**Effective electron mass and band gap across crystals of three elements**

The table below collects the effective electron mass and band gap for 8 crystals of three elements, computed with LDA in GPAW. For the structures, we used ones already relaxed with PBE, a separate method from the one used here. As for the mean atomic mass, that's read straight off the formula rather than computed.

```
crystal,electron mass (mₑ),band gap (eV),mean atomic mass (u)
Ga2TeS2 (P1),0.2,0.9,66.2
AlAgSe2 (I-42d),0.1,0.9,73.2
HfTeO5 (Pnma),0.6,1.4,55.2
Ti2N2O (Cmc2_1),0.9,2.0,27.9
GeSnO4 (P-42_1m),0.2,0.5,42.6
NbGaO4 (Cmmm),0.6,1.5,37.8
ZrSiC2 (P6_3mc),0.5,0.8,35.8
TiSiO4 (P-3m1),1.1,3.1,23.3
```

Broadly, crystals with a larger band gap also have a larger effective electron mass, though not every pair follows this. Not every pair fits. With 0.9 eV, Ga2TeS2 has a larger band gap than ZrSiC2 (0.8 eV), and still its effective electron mass of 0.2 mₑ is smaller than that of ZrSiC2, 0.5 mₑ. If we look down the band gap column, TiSiO4 has the largest band gap, 3.1 eV, while GeSnO4 has the smallest band gap, 0.5 eV.